### Crystals of space group R-3m and their elastic constant C44, formation energy and elastic constant C13

This section treats 10 crystals of space group R-3m. The table gives their elastic constant C44, formation energy and elastic constant C13, each computed with SevenNet-l3i5 in SevenNet 0.13.0.

| crystal | C44 (GPa) | formation energy (eV/atom) | C13 (GPa) |
|---|---|---|---|
| ZnSnTe2 | 4.0 | −0.2030 | 32 |
| Ga4C | 13.5 | 0.2004 | 38 |
| AlGa3Ag4O8 | 16.1 | −1.4138 | 81 |
| GaAgO2 | 15.9 | −1.2360 | 81 |
| Ta5Al2C3 | 83.5 | −0.5946 | 150 |
| RbBiF4 | 19.2 | −2.6324 | 23 |
| TiSnC2 | 102.8 | 0.3522 | 124 |
| TaCrC2 | 158.1 | −0.2254 | 217 |
| Hf2Ta3C5 | 187.7 | −0.8243 | 201 |
| Ge2SeS | 44.9 | −0.1933 | 40 |

For the elastic constant C44, Hf2Ta3C5 marks the upper end of the table at 187.7 GPa, and ZnSnTe2 marks the lower end at 4.0 GPa. On the whole, the elastic constant C44 grows with the elastic constant C13, although the trend admits exceptions. Ga4C and RbBiF4 depart from the trend. With an elastic constant C13 of 38 GPa, Ga4C exceeds RbBiF4 (23 GPa), yet the elastic constant C44 of Ga4C, 13.5 GPa, is lower than that of RbBiF4, 19.2 GPa. If we separate the 3 crystals that contain tantalum from the rest, their mean elastic constant C44 is 143.1 GPa, against 30.9 GPa for the remainder.